**Results of a calculation of volume per atom and density for crystals that contain tantalum**

The following table gives calculated values of volume per atom and density for 14 crystals that contain tantalum. The calculations were carried out in GPAW at the PBE+D3(BJ) level.

| crystal | structure | volume per atom (Å³) | density (g/cm³) |
|---|---|---|---|
| TaNbW2S8 | Pmm2 | 18.1 | 6.88 |
| TaWS4 | P-3m1 | 18.1 | 7.54 |
| TaNb3S8 | R3m | 18.6 | 5.34 |
| Ta2W2Se3S5 | P3m1 | 19.0 | 8.22 |
| TaNbW2Se4S4 | P-6m2 | 19.2 | 7.82 |
| Ta4Se7O | P3m1 | 19.9 | 8.98 |
| TaNbPt2Se7S | Pm | 20.4 | 8.47 |
| Ta2Se3S | Pm | 20.6 | 8.46 |
| TaMoTe2S2 | P-6m2 | 21.0 | 7.86 |
| Hf3TaSe7S | Cm | 22.9 | 7.87 |
| ZrHf2TaSe8 | P2/m | 23.3 | 7.50 |
| Ta2Te3S | P3m1 | 23.6 | 9.12 |
| TaBiSe4 | P-6m2 | 24.1 | 8.11 |
| TaNbV2Se10 | Cm | 27.1 | 5.09 |

The comparison of Ta2W2Se3S5 with TaBiSe4 shows that a similar density (8.22 g/cm³ and 8.11 g/cm³) can go along with a distinctly different volume per atom (19.0 Å³ and 24.1 Å³). Across this table, the density and the volume per atom show no clear relation to each other.

Throughout, density is taken as the mean atomic mass over the volume per atom. When mass is given in u and volume in Å³, a factor of 1.6605 converts this ratio to g/cm³. The 4 crystals that contain tungsten have a mean volume per atom of 18.6 Å³, while the remaining crystals average 22.1 Å³.